## Ionisation energy and minimum direct gap across films with (100) faces

The ionisation energy and minimum direct gap below are computed values. We got them with r2SCAN in GPAW 26.7.0, for 9 films with (100) faces. The geometries here were relaxed with PBE first. These calculations used them as they were.

\begin{tabular}{lrrrr}
\hline
crystal & crystal structure & film & ionisation energy (eV) & minimum direct gap (eV) \\
\hline
K2PdAs2(100) & Cmcm & 13.2 Å & 2.6 & 0.51 \\
SiGe(100) & Pnma & 19.6 Å, H-capped & 4.4 & 0.67 \\
Si2GeC(100) & Pmn2\_1 & 8.6 Å & 5.0 & 0.89 \\
HfSiSe(100) & P4/nmm & 3.6 Å & 5.0 & 0.23 \\
Al2GaAs3(100) & Imm2 & 10.2 Å & 5.5 & 1.55 \\
AlGa2As2P(100) & Imm2 & 8.0 Å & 5.5 & 1.65 \\
Al3Ga2As2P3(100) & Imm2 & 7.9 Å & 5.7 & 1.64 \\
RbAlF4(100) & P4/mbm & 10.4 Å & 7.8 & 6.90 \\
GeO2(100) & rutile & 11.2 Å & 8.8 & 2.31 \\
\hline
\end{tabular}

Now compare the minimum direct gap with the ionisation energy. A larger minimum direct gap mostly comes with a higher ionisation energy. But look at SiGe(100) and HfSiSe(100). SiGe(100) has the larger minimum direct gap, 0.67 eV against 0.23 eV. Yet its ionisation energy is lower: 4.4 eV against 5.0 eV. The ionisation energy runs from 2.6 eV for K2PdAs2(100) up to 8.8 eV for GeO2(100).